Computed change in volume per atom and distance to the site's neighbours for point defects in crystals that contain germanium

The table lists the change in volume per atom and distance to the site's neighbours of 8 point defects in crystals that contain germanium, calculated with SCAN in VASP.

| crystal | crystal structure | defect | change in volume (%) | mean distance to neighbours (Å) |
|---|---|---|---|---|
| PdGe | Pnma | 25% Si | -2.0 | 2.6066 |
| NiPdGe | P4/nmm | 25% Fe | -1.1 | 2.8048 |
| MgGeP2 | I-42d | Li-doped, cell of 32 atoms | -0.6 | 2.4745 |
| Si4Ge3Sn | P3m1 | 6.25% Al | 0.6 | 2.4322 |
| SiGe2SnO8 | Imm2 | 16.7% B | 0.7 | 1.9019 |
| W4Si7Ge | Amm2 | As-doped, cell of 24 atoms | 0.9 | 2.6606 |
| Ge | P6_3/mmc | Sb-doped, cell of 32 atoms | 2.6 | 2.6408 |
| Si3Ge5Sn2 | R3m | Bi-doped, cell of 30 atoms | 3.3 | 2.7644 |

Comparing change in volume per atom with distance to the site's neighbours across the table reveals no clear trend. Separating the table into the 4 crystals that contain silicon and the rest gives mean values of change in volume per atom of 1.4 % and -0.3 %, respectively.